The band gaps shown for these 13 crystals that contain gallium come from r2SCAN+D3(BJ) calculations run in GPAW. Structural relaxation preceded these calculations and used PBE. Unlike the other columns, the mean atomic mass follows directly from the formula.

\begin{tabular}{lrr}
\hline
crystal & mean atomic mass (u) & band gap (eV) \\
\hline
AlGaAsN (R3m) & 46.4 & 0.000 \\
GaInSb2 (P-4m2) & 107.0 & 0.000 \\
SrGa2In2 (Imm2) & 91.3 & 0.000 \\
AlGa2As2N (Imm2) & 55.0 & 0.000 \\
Ga3BiAs2 (I-4m2) & 94.7 & 0.000 \\
GaInAsP (P3m1) & 72.6 & 0.534 \\
Al2GaSb2As (Imm2) & 73.7 & 0.795 \\
AlGa2As3 (P6\_3mc) & 65.2 & 1.006 \\
Ga2InN3 (Cm) & 49.4 & 1.114 \\
AlGa3As2P2 (Fmm2) & 56.0 & 1.619 \\
GaAlP2 (P-4m2) & 39.7 & 1.933 \\
K4LiGaF8 (C2/m) & 27.5 & 5.395 \\
BaNaGaF6 (P312) & 38.2 & 6.728 \\
\hline
\end{tabular}

As a rule, the mean atomic mass is lower where the band gap is larger, with some exceptions. Al2GaSb2As runs against this: its band gap is larger than that of AlGaAsN (0.795 eV against 0.000 eV), yet its mean atomic mass is higher (73.7 u against 46.4 u). Crystals that contain arsenic, 7 in number, average 0.565 eV in band gap. The remaining ones average 2.528 eV.